Computed density of states near the Fermi level, mean nearest-neighbour distance, work function and surface energy of films with (0001) faces that contain zirconium

This table gives the density of states near the Fermi level, mean nearest-neighbour distance, work function and surface energy of 6 films with (0001) faces that contain zirconium. The values come from PBEsol calculations run in Quantum ESPRESSO.

| crystal | crystal structure | film | DOS within 0.2 eV of the Fermi level (states/eV per atom) | mean nearest-neighbour distance (Å) | work function (eV) | surface energy (J/m²) |
|---|---|---|---|---|---|---|
| Zr3CN(0001) | R-3 | 15.8 Å | 0.685 | 2.210 | 4.6 | 2.975 |
| Zr(0001) | hcp | 7.7 Å | 1.635 | 3.079 | 4.3 | 1.756 |
| ZrCu2P2(0001) | P-3m1 | 18.2 Å | 0.167 | 2.328 | 4.6 | 0.803 |
| Zr3Hf(0001) | P6_3/mmc | 7.6 Å | 1.598 | 3.055 | 4.4 | 1.799 |
| Zr3N2(0001) | R-3c | 7.8 Å | 0.569 | 2.137 | 4.4 | 2.633 |
| Zr3Al(0001) | P6_3/mmc | 10.0 Å | 1.514 | 2.962 | 4.1 | 1.871 |

Among these crystals, the density of states near the Fermi level is highest for Zr(0001) (1.635 states/eV per atom). It is lowest for ZrCu2P2(0001) (0.167 states/eV per atom). The mean nearest-neighbour distance mostly rises with the density of states near the Fermi level. Crystals with a higher density of states near the Fermi level usually show a larger mean nearest-neighbour distance. Zr3CN(0001) and ZrCu2P2(0001) form an exception. The density of states near the Fermi level of Zr3CN(0001) is 0.685 states/eV per atom, against 0.167 states/eV per atom for ZrCu2P2(0001). The mean nearest-neighbour distance of Zr3CN(0001) is 2.210 Å, which is smaller than the 2.328 Å of ZrCu2P2(0001).